This table holds minimum direct gap, mean nearest-neighbour distance and formation energy for 13 crystals that contain lead. The values come from PBE+D3(BJ) calculations in GPAW.

<table>
<tr><th>crystal</th><th>structure</th><th>minimum direct gap (eV)</th><th>mean nearest-neighbour distance (Å)</th><th>formation energy (eV/atom)</th></tr>
<tr><td>PbBi4Te7</td><td>P-3m1</td><td>0.318</td><td>3.117</td><td>−0.249</td></tr>
<tr><td>CdPbO2</td><td>P4mm</td><td>1.668</td><td>2.255</td><td>−0.917</td></tr>
<tr><td>CaPb2I6</td><td>P3m1</td><td>2.326</td><td>3.201</td><td>−1.285</td></tr>
<tr><td>SrPbAsBr</td><td>Pmm2</td><td>1.099</td><td>2.871</td><td>−0.823</td></tr>
<tr><td>CdPbI4</td><td>P3m1</td><td>2.213</td><td>3.120</td><td>−0.901</td></tr>
<tr><td>HgPb2I6</td><td>P3m1</td><td>1.603</td><td>3.173</td><td>−0.815</td></tr>
<tr><td>HgPbTeSe</td><td>R3m</td><td>0.862</td><td>2.814</td><td>−0.097</td></tr>
<tr><td>SnPbS4</td><td>P3m1</td><td>0.703</td><td>2.635</td><td>−0.330</td></tr>
<tr><td>Hg2PbSeS2</td><td>I-4m2</td><td>0.558</td><td>2.647</td><td>−0.253</td></tr>
<tr><td>PbI2</td><td>CdI2 type</td><td>2.163</td><td>3.238</td><td>−0.946</td></tr>
<tr><td>SiPbCS</td><td>R3m</td><td>0.499</td><td>2.033</td><td>0.393</td></tr>
<tr><td>TiPbCl6</td><td>R3</td><td>2.015</td><td>2.416</td><td>−1.516</td></tr>
<tr><td>ZnPb2I6</td><td>P3m1</td><td>1.799</td><td>3.114</td><td>−0.856</td></tr>
</table>

SiPbCS has the highest formation energy in the table (0.393 eV/atom), and TiPbCl6 has the lowest (−1.516 eV/atom). Where the minimum direct gap is larger, the formation energy is mostly lower. Compare CdPbI4 and TiPbCl6: the minimum direct gap is 2.213 eV against 2.015 eV, the formation energy −0.901 eV/atom against −1.516 eV/atom, so CdPbI4 combines a larger minimum direct gap with a formation energy that is higher. The 3 crystals that contain sulfur have a mean formation energy of −0.063 eV/atom, the others one of −0.841 eV/atom.